We report the formation energy and mean nearest-neighbour distance of 11 crystals of two elements. The values were obtained from PET-OMAD-S calculations in UPET. The column for mean atomic mass is derived from the formula, not from the calculations.

| crystal | structure | formation energy (eV/atom) | mean atomic mass (u) | mean nearest-neighbour distance (Å) |
|---|---|---|---|---|
| Ag2Bi | R-3m | 0.17 | 141.6 | 2.8910 |
| Nb2C | Pnma | -0.56 | 65.9 | 2.1689 |
| BeTe | NiAs type | 0.06 | 68.3 | 2.6571 |
| PdPb4 | Ccce | -0.13 | 187.0 | 2.8736 |
| Al2Cu | antifluorite | -0.18 | 39.2 | 2.4803 |
| Na2Tl | P6/mmm | -0.09 | 83.5 | 3.1572 |
| InCu | P4/mmm | 0.13 | 89.2 | 2.8252 |
| CuIr3 | P-6m2 | 0.08 | 160.1 | 2.6500 |
| CdAs2 | I4_122 | -0.04 | 87.4 | 2.5288 |
| Ta2S5 | I4/mmm | -0.49 | 74.6 | 2.3148 |
| Na7W | Pm-3 | 0.90 | 43.1 | 2.9914 |

Across the table, the mean nearest-neighbour distance spans from 2.1689 Å for Nb2C up to 3.1572 Å for Na2Tl. The mean nearest-neighbour distance mostly increases with the formation energy, so a higher formation energy usually means a larger mean nearest-neighbour distance. A departure from this pattern appears for InCu and Na2Tl. The formation energy is higher for InCu (0.13 eV/atom) than for Na2Tl (-0.09 eV/atom), yet the mean nearest-neighbour distance is smaller for InCu (2.8252 Å) than for Na2Tl (3.1572 Å).